Gathered in the table are 8 point defects in crystals that contain zirconium, together with their substitution energy and distance to the site's neighbours as calculated with MACE 0.3.16 using MACE-MPA-0.

| crystal | crystal structure | defect | substitution energy (eV) | mean distance to neighbours (Å) |
|---|---|---|---|---|
| Zr6CN5 | P2/m | O-doped, cell of 24 atoms | -1.621 | 2.3730 |
| Zr2NbN3 | P-3m1 | O-doped, cell of 24 atoms | -1.615 | 2.3730 |
| ZrNi2Si2 | I4/mmm | Co-doped, cell of 25 atoms | 0.072 | 2.2509 |
| ZrSeS | Imma | Te-doped, cell of 24 atoms | 0.715 | 2.9529 |
| ZrNb3Si2C6 | P3m1 | B-doped, cell of 36 atoms | 1.140 | 2.1142 |
| ZrNCl | – | I-doped, sheet, cell of 24 atoms | 1.143 | 3.3039 |
| ZrTiNbN3 | I4mm | Mn-doped, cell of 30 atoms | 2.947 | 2.2687 |
| Zr2N | P4_2/mnm | Se-doped, cell of 24 atoms | 3.134 | 2.5249 |

Knowing the substitution energy of a crystal in this set says little about its distance to the site's neighbours, since the two vary without any evident pattern. Although the substitution energies of B-doped ZrNb3Si2C6 (1.140 eV) and I-doped ZrNCl (1.143 eV) are almost equal, their distances to the site's neighbours differ markedly, at 2.1142 Å and 3.3039 Å.

The defects are neutral, and their energies refer to atoms exchanged with the pure elements.